The surface energy and mean nearest-neighbour distance in the following table are calculated values. They were obtained with PET-OMat-S in UPET 0.3.1 for 13 films that contain cobalt.

| crystal | crystal structure | film | surface energy (J/m²) | mean nearest-neighbour distance (Å) |
|---|---|---|---|---|
| CoCu(11-20) | WC type | 5.0 Å | 1.95 | 2.368 |
| CoMo2(101) | I4/mcm | 9.2 Å | 2.87 | 2.445 |
| CoCu3Ag(010) | Imm2 | 3.7 Å | 1.48 | 2.517 |
| CoIr2(100) | Immm | 4.0 Å | 2.70 | 2.494 |
| MnFeCo(11-20) | P3m1 | 6.1 Å | 2.62 | 2.404 |
| FeCo2Si6(10-10) | P-3m1 | 9.8 Å | 1.69 | 2.293 |
| Fe3CoNiPd(010) | Amm2 | 3.6 Å | 2.10 | 2.423 |
| Fe2CoAu(110) | Pmmm | 4.3 Å | 1.48 | 2.453 |
| Al3CoAu(11-20) | P3m1 | 4.1 Å | 1.27 | 2.455 |
| MnCo2Pd(110) | P4mm | 3.9 Å | 1.92 | 2.414 |
| CaCo2Si2(100) | I4/mmm | 7.7 Å | 1.71 | 2.388 |
| Co2Cu3(001) | Immm | 12.2 Å | 1.80 | 2.433 |
| TiAlCoRh(110) | P4mm | 6.4 Å | 1.76 | 2.499 |

The surface energy ranges from 1.27 J/m² for Al3CoAu(11-20) to 2.87 J/m² for CoMo2(101). In this table, the mean nearest-neighbour distance and the surface energy show no clear relation. The mean nearest-neighbour distance is practically the same for CoIr2(100) (2.494 Å) and for TiAlCoRh(110) (2.499 Å). Even so, the surface energy of CoIr2(100) is 2.70 J/m² and that of TiAlCoRh(110) is 1.76 J/m².